For 6 crystals that contain sulfur, the Fermi velocity and maximum zone-centre phonon frequency without LO shift were calculated in VASP 6.6.1 at the r2SCAN+rVV10 level and are listed in the table.

| crystal | mean Fermi velocity (×10⁵ m/s) | max. phonon at Γ, no LO shift (cm⁻¹) |
|---|---|---|
| VS2 (CdI2 type) | 3.065 | 448.99 |
| NbS2 (R-3m) | 4.504 | 400.70 |
| HgS (rock salt) | 5.336 | 136.03 |
| TaS2 (R-3m) | 5.363 | 381.08 |
| TaS2 (CdI2 type) | 5.438 | 379.62 |
| GaCuS2 (P4/mmm) | 6.961 | 323.84 |

There is a general tendency for the Fermi velocity to be lower in crystals where the maximum zone-centre phonon frequency without LO shift is higher. Compare TaS2 (CdI2 type) and HgS: the maximum zone-centre phonon frequency without LO shift of TaS2 (CdI2 type) is higher (379.62 cm⁻¹ against 136.03 cm⁻¹), while its Fermi velocity of 5.438 ×10⁵ m/s is higher than the 5.336 ×10⁵ m/s of HgS. Across the table the Fermi velocity ranges from 3.065 ×10⁵ m/s for VS2 to 6.961 ×10⁵ m/s for GaCuS2.